# Distance to the site's neighbours and change in volume per atom for a set of point defects in crystals that contain carbon

The following 7 point defects in crystals that contain carbon were calculated with PET-OMat-S in UPET, and the table gives their distance to the site's neighbours and change in volume per atom.

\begin{tabular}{lrrrr}
\hline
crystal & crystal structure & defect & mean distance to neighbours (Å) & change in volume (\%) \\
\hline
Zr2InC & P6\_3/mmc & Cd-doped, cell of 32 atoms & 3.2835 & 0.0 \\
Ti2AlC & P6\_3/mmc & 25\% Ge & 2.9095 & -1.0 \\
Hf2NbCN2 & Pmm2 & 12.5\% O & 2.3967 & 0.5 \\
TaNbC2 & R-3m & Sc-doped, cell of 32 atoms & 2.2811 & 0.4 \\
WMoC2 & Pmm2 & 25\% Nb & 2.2492 & 1.5 \\
ZrSiC2 & P3m1 & B-doped, cell of 48 atoms & 2.0541 & 0.9 \\
MgBC & P-6m2 & 12.5\% Cl & 1.8319 & 43.4 \\
\hline
\end{tabular}

The largest change in volume per atom in the table belongs to MgBC with 12.5% Cl (43.4 %), the smallest to Ti2AlC with 25% Ge (-1.0 %). A larger change in volume per atom mostly goes with a smaller distance to the site's neighbours in this set. A counterexample is Cd-doped Zr2InC against Ti2AlC with 25% Ge: its change in volume per atom is larger (0.0 % against -1.0 %), but its distance to the site's neighbours of 3.2835 Å is larger than the 2.9095 Å of Ti2AlC with 25% Ge.